Computed minimum direct gaps across crystals of space group Pnma

Below are 12 crystals of space group Pnma with their minimum direct gaps, as calculated in GPAW 26.7.0 with GLLB-SC. Before these calculations, all structures were relaxed with PBEsol. Unlike the other columns, the mean atomic mass needs no calculation beyond the formula.

```
crystal,minimum direct gap (eV),mean atomic mass (u)
NaNbO3,4.286,32.78
NaTaO3,5.099,50.39
MgH2,5.856,8.77
KNaS,5.933,31.38
BaH2,6.090,46.45
CaH2,6.598,14.03
CsCSN,6.880,47.75
SrH2,6.887,29.88
ZrO2,7.373,41.07
ScAlO3,8.021,23.99
Ba2SiO4,8.782,52.39
SrF2,12.946,41.87
```

There is no clear pattern linking the mean atomic mass to the minimum direct gap in this table. The minimum direct gap shows no steady trend as we step down the group: MgH2 5.856 eV, CaH2 6.598 eV, SrH2 6.887 eV, BaH2 6.090 eV.